Density of states near the Fermi level and change in volume per atom in a set of point defects in crystals that contain carbon

Listed here are 13 point defects in crystals that contain carbon with their density of states near the Fermi level and change in volume per atom, calculated at the PBE level using Quantum ESPRESSO 7.5.

```json
[
  {"crystal": "ZrNbCN", "crystal structure": "P4/mmm", "defect": "12.5% V", "DOS within 0.4 eV of the Fermi level (states/eV per atom)": 0.40, "change in volume (%)": -1.9},
  {"crystal": "ZrWC", "crystal structure": "P3m1", "defect": "Ti-doped, cell of 27 atoms", "DOS within 0.4 eV of the Fermi level (states/eV per atom)": 0.54, "change in volume (%)": -1.3},
  {"crystal": "TiNbC2", "crystal structure": "R-3m", "defect": "N-doped, cell of 28 atoms", "DOS within 0.4 eV of the Fermi level (states/eV per atom)": 0.33, "change in volume (%)": -0.3},
  {"crystal": "Ti2CN", "crystal structure": "R-3m", "defect": "25% O", "DOS within 0.4 eV of the Fermi level (states/eV per atom)": 0.35, "change in volume (%)": -0.3},
  {"crystal": "HfMoC", "crystal structure": "P3m1", "defect": "O-doped, cell of 27 atoms", "DOS within 0.4 eV of the Fermi level (states/eV per atom)": 0.53, "change in volume (%)": 0.0},
  {"crystal": "CrTeC", "crystal structure": "Pmn2_1", "defect": "25% N", "DOS within 0.4 eV of the Fermi level (states/eV per atom)": 0.43, "change in volume (%)": 0.5},
  {"crystal": "GePb2C", "crystal structure": "R3m", "defect": "N-doped, cell of 28 atoms", "DOS within 0.4 eV of the Fermi level (states/eV per atom)": 0.35, "change in volume (%)": 0.6},
  {"crystal": "TiNb2CN2", "crystal structure": "I4mm", "defect": "25% O", "DOS within 0.4 eV of the Fermi level (states/eV per atom)": 0.41, "change in volume (%)": 0.7},
  {"crystal": "VMoC", "crystal structure": "Cm", "defect": "12.5% Nb, +1% biaxial strain in the (11-20) plane", "DOS within 0.4 eV of the Fermi level (states/eV per atom)": 0.50, "change in volume (%)": 0.8},
  {"crystal": "WSiC2", "crystal structure": "P3m1", "defect": "B-doped, cell of 32 atoms", "DOS within 0.4 eV of the Fermi level (states/eV per atom)": 0.34, "change in volume (%)": 1.2},
  {"crystal": "ZrHfCN", "crystal structure": "P4/mmm", "defect": "Bi-doped, cell of 32 atoms", "DOS within 0.4 eV of the Fermi level (states/eV per atom)": 0.22, "change in volume (%)": 2.5},
  {"crystal": "NbMoCN", "crystal structure": "P6_3mc", "defect": "P-doped, cell of 32 atoms", "DOS within 0.4 eV of the Fermi level (states/eV per atom)": 0.30, "change in volume (%)": 2.6},
  {"crystal": "Zr3CN", "crystal structure": "R3c", "defect": "25% S", "DOS within 0.4 eV of the Fermi level (states/eV per atom)": 0.55, "change in volume (%)": 3.4}
]
```

At 3.4 %, the change in volume per atom of Zr3CN with 25% S is the largest in the set. The smallest change in volume per atom belongs to ZrNbCN with 12.5% V, with -1.9 %. Sorting the crystals by change in volume per atom does not bring their densities of states near the Fermi level into any recognizable pattern.